To get a feel for how such data can be read, we start from a table of 16 crystals that contain arsenic. Their mean nearest-neighbour distance and density were calculated with PET-OMat-S in UPET. The values of mean atomic mass are not outcomes of the calculations but follow from the formula of each crystal.

```json
[
  {"crystal": "Cs3SbAsI9", "structure": "P3m1", "mean nearest-neighbour distance (Å)": 3.1862, "mean atomic mass (u)": 124, "density (g/cm³)": 4.30},
  {"crystal": "ZnAuAs", "structure": "half-Heusler", "mean nearest-neighbour distance (Å)": 2.6973, "mean atomic mass (u)": 112, "density (g/cm³)": 9.27},
  {"crystal": "In2SbAs", "structure": "P-4m2", "mean nearest-neighbour distance (Å)": 2.7488, "mean atomic mass (u)": 107, "density (g/cm³)": 5.36},
  {"crystal": "Au4AsP5", "structure": "Cm", "mean nearest-neighbour distance (Å)": 2.2992, "mean atomic mass (u)": 102, "density (g/cm³)": 8.49},
  {"crystal": "Ga2In3As5", "structure": "C2", "mean nearest-neighbour distance (Å)": 2.5510, "mean atomic mass (u)": 86, "density (g/cm³)": 5.25},
  {"crystal": "BaMn2As2", "structure": "I4/mmm", "mean nearest-neighbour distance (Å)": 2.5931, "mean atomic mass (u)": 79, "density (g/cm³)": 6.52},
  {"crystal": "Al2InB3Sb5As", "structure": "P1", "mean nearest-neighbour distance (Å)": 2.3359, "mean atomic mass (u)": 74, "density (g/cm³)": 5.12},
  {"crystal": "Ga4In2As3P3", "structure": "Cm", "mean nearest-neighbour distance (Å)": 2.4534, "mean atomic mass (u)": 69, "density (g/cm³)": 4.75},
  {"crystal": "MnCrNi2As2", "structure": "P-62m", "mean nearest-neighbour distance (Å)": 2.4003, "mean atomic mass (u)": 62, "density (g/cm³)": 7.77},
  {"crystal": "AlGa3BAs5", "structure": "R3m", "mean nearest-neighbour distance (Å)": 2.3645, "mean atomic mass (u)": 62, "density (g/cm³)": 4.74},
  {"crystal": "Al4In2As5P", "structure": "P3m1", "mean nearest-neighbour distance (Å)": 2.6803, "mean atomic mass (u)": 62, "density (g/cm³)": 5.14},
  {"crystal": "Ga2AsP", "structure": "R3m", "mean nearest-neighbour distance (Å)": 2.4111, "mean atomic mass (u)": 61, "density (g/cm³)": 4.57},
  {"crystal": "Al2Sb2AsP3", "structure": "Amm2", "mean nearest-neighbour distance (Å)": 2.4613, "mean atomic mass (u)": 58, "density (g/cm³)": 3.80},
  {"crystal": "AlGa2AsP2", "structure": "P3m1", "mean nearest-neighbour distance (Å)": 2.3969, "mean atomic mass (u)": 51, "density (g/cm³)": 3.86},
  {"crystal": "Sc4AsP3", "structure": "Pm-3m", "mean nearest-neighbour distance (Å)": 2.6819, "mean atomic mass (u)": 43, "density (g/cm³)": 3.74},
  {"crystal": "Al6AsP5", "structure": "P-4m2", "mean nearest-neighbour distance (Å)": 2.3957, "mean atomic mass (u)": 33, "density (g/cm³)": 2.54}
]
```

Of all the crystals listed, ZnAuAs has the highest density (9.27 g/cm³) and Al6AsP5 the lowest (2.54 g/cm³). The mean atomic mass and the density generally go up together here: where the mean atomic mass is higher, the density is usually higher too. We should not expect the rule to hold for every pair. For Cs3SbAsI9 and MnCrNi2As2, the mean atomic mass values are 124 u and 62 u, so Cs3SbAsI9 has the higher one, but the density values are 4.30 g/cm³ and 7.77 g/cm³, and the density of Cs3SbAsI9 is lower. Comparing Cs3SbAsI9 and MnCrNi2As2, we find that Cs3SbAsI9 has the heavier atoms but still the lower density. Density is the mean atomic mass divided by the volume per atom, and the volume per atom of Cs3SbAsI9 is 47.883 Å³, compared with 13.327 Å³ for MnCrNi2As2. That difference in volume explains the result. Among the crystals listed, 6 contain aluminium. Their density averages 4.20 g/cm³, compared with 6.00 g/cm³ for the others. A similar mean atomic mass does not guarantee a similar density, as MnCrNi2As2 and Ga2AsP show. With 62 u and 61 u, their mean atomic mass hardly differs, but the density is 7.77 g/cm³ and 4.57 g/cm³ respectively.